# Calculated shear modulus and transverse speed of sound of crystals that contain lutetium

The table below lists the shear modulus and transverse speed of sound of 13 crystals that contain lutetium, all calculated with MACE-MPA-0+D3(BJ) in MACE.

```
crystal,shear modulus (GPa),transverse speed of sound (km/s)
LuAl2CNO (R-3m),120.78,4.3
LuNbSi2O8 (I-4m2),93.98,4.1
LuYSi2O7 (C2),63.53,3.5
LuTaO4 (Immm),82.65,3.0
Lu2O3 (R-3c),81.73,2.9
LuYO3 (C2/m),57.22,2.7
LaLu5Sc2O12 (Cm),58.33,2.7
LaLu5ScAlO12 (Cm),51.74,2.5
Lu4SO5 (C2),48.68,2.3
Lu2GaBiO6 (P-6m2),46.16,2.3
Lu4S5O (C2),29.70,2.1
LaLuSe3 (Pnma),27.92,2.0
K2LaLuTe4 (C2/m),16.48,1.8
```

LuAl2CNO stands out with the highest transverse speed of sound in the table (4.3 km/s), while the lowest transverse speed of sound belongs to K2LaLuTe4 (1.8 km/s). As a rule, though not without exceptions, the crystals whose transverse speed of sound is higher also have a higher shear modulus. Look at LuYSi2O7 and LuTaO4 to see that the rule is not strict: LuYSi2O7 has a higher transverse speed of sound (3.5 km/s against 3.0 km/s), but a lower shear modulus (63.53 GPa against 82.65 GPa). The mean transverse speed of sound is 2.2 km/s for the 4 crystals that contain lanthanum and 3.0 km/s for all other crystals in the table. These results do not show that every crystal listed can be made. Some of them have so far existed only on paper.